For this table we took 12 crystals of space group Pnma and ran PBEsol calculations in VASP to get their band gap, mean nearest-neighbour distance and density of states near the Fermi level. Mean atomic mass was taken straight from the formula rather than from the calculations.

| crystal | band gap (eV) | mean nearest-neighbour distance (Å) | mean atomic mass (u) | DOS within 0.2 eV of the Fermi level (states/eV per atom) |
|---|---|---|---|---|
| PtSi | 0.0 | 2.42 | 111.6 | 0.2 |
| CdAu | 0.0 | 2.89 | 154.7 | 0.3 |
| NiB | 0.0 | 1.95 | 34.8 | 0.4 |
| MoP | 0.0 | 2.45 | 63.5 | 0.5 |
| ZrGa | 0.0 | 2.65 | 80.5 | 0.6 |
| YPt | 0.0 | 2.85 | 142.0 | 0.6 |
| IrGe | 0.0 | 2.48 | 132.4 | 0.6 |
| HfIn | 0.0 | 2.83 | 146.7 | 0.6 |
| RuAs | 0.0 | 2.45 | 88.0 | 0.6 |
| CrAs | 0.0 | 2.40 | 63.5 | 0.7 |
| RuGe | 0.0 | 2.49 | 86.8 | 0.8 |
| GaRu | 0.0 | 2.50 | 85.4 | 1.1 |

When we lined up mean nearest-neighbour distance against mean atomic mass, the crystals with a larger mean nearest-neighbour distance mostly had a higher mean atomic mass too, though not in every case. One exception was ZrGa against PtSi. ZrGa had the larger mean nearest-neighbour distance (2.65 Å against 2.42 Å), yet its mean atomic mass was lower, 80.5 u against 111.6 u.

Likewise, when we put GaRu next to IrGe, GaRu had the larger mean nearest-neighbour distance at 2.50 Å compared with 2.48 Å, but for mean atomic mass it was the other way round from what the trend suggested, with 85.4 u for GaRu being lower than 132.4 u for IrGe. PtSi and CrAs had nearly the same mean nearest-neighbour distance, 2.42 Å and 2.40 Å, but clearly different mean atomic masses, 111.6 u and 63.5 u. Looking down the mean nearest-neighbour distance column, CdAu came out on top with 2.89 Å, while NiB was at the other end with 1.95 Å.